Results for point defects in crystals that contain tellurium: maximum gap near the Fermi level and maximum atomic spin moment

We calculated the maximum gap near the Fermi level and maximum atomic spin moment of 6 point defects in crystals that contain tellurium with HSE06, using VASP, and collect the values below. Before these calculations, all structures were relaxed with a different method, PBE.

| crystal | crystal structure | defect | max. gap near the Fermi level (eV) | max. spin moment of an atom (μB) |
|---|---|---|---|---|
| WTe2 | – | W-on-Te antisite, sheet, cell of 36 atoms | 0.548 | 1.110 |
| PtTe2 | – | Bi-doped, sheet, cell of 36 atoms | 0.740 | 0.089 |
| ZnCdTe2 | P3m1 | 11.1% Li, −0.5% biaxial strain in the (0001) plane | 1.342 | 0.070 |
| MgMnTe2 | P-4m2 | Ga-doped, cell of 32 atoms | 1.473 | 4.421 |
| BaAl4PbTe8 | P422 | Al vacancy (site 1 of 2), cell of 27 atoms | 1.833 | 0.079 |
| MgTe | wurtzite | Mg vacancy, cell of 35 atoms | 2.490 | 0.298 |

The maximum gap near the Fermi level and the maximum atomic spin moment show no clear relation in this table. At the top of the maximum gap near the Fermi level range stands the Mg vacancy in MgTe with 2.490 eV. At the bottom stands the W-on-Te antisite in WTe2 with 0.548 eV.